Films that contain titanium, with calculated density of states near the Fermi level, mean nearest-neighbour distance and work function

This entry gives density of states near the Fermi level, mean nearest-neighbour distance and work function for 6 films that contain titanium. The values come from vdW-DF-cx calculations in SIESTA.

```
crystal         crystal structure                    film  DOS within 0.2 eV of the Fermi level (states/eV per atom)  mean nearest-neighbour distance (Å)  work function (eV)
Ti5Co2Cu3(100)                  –  8 Å, Co at the surface                                                      1.121                                2.452                 3.3
Ti5Cu3Ag2(100)                  –  8 Å, Ag at the surface                                                      1.040                                2.621                 3.4
Ti5Al2Cu3(100)                  –  8 Å, Al at the surface                                                      0.900                                2.620                 3.5
TiCu(100)                       –  8 Å, Cu at the surface                                                      0.968                                2.551                 3.1
TiIrO4(100)                  Cmmm                  12.8 Å                                                      0.460                                1.923                 5.9
TiNbO4(100)                  Cmmm                   9.9 Å                                                      0.432                                1.928                 4.9
```

The density of states near the Fermi level mostly runs against the work function. A larger work function tends to mean a lower density of states near the Fermi level. Compare Ti5Co2Cu3(100) with TiCu(100). Ti5Co2Cu3(100) has the larger work function (3.3 eV against 3.1 eV), but its density of states near the Fermi level is higher (1.121 states/eV per atom against 0.968 states/eV per atom). Density of states near the Fermi level ranges from 0.432 states/eV per atom for TiNbO4(100) to 1.121 states/eV per atom for Ti5Co2Cu3(100).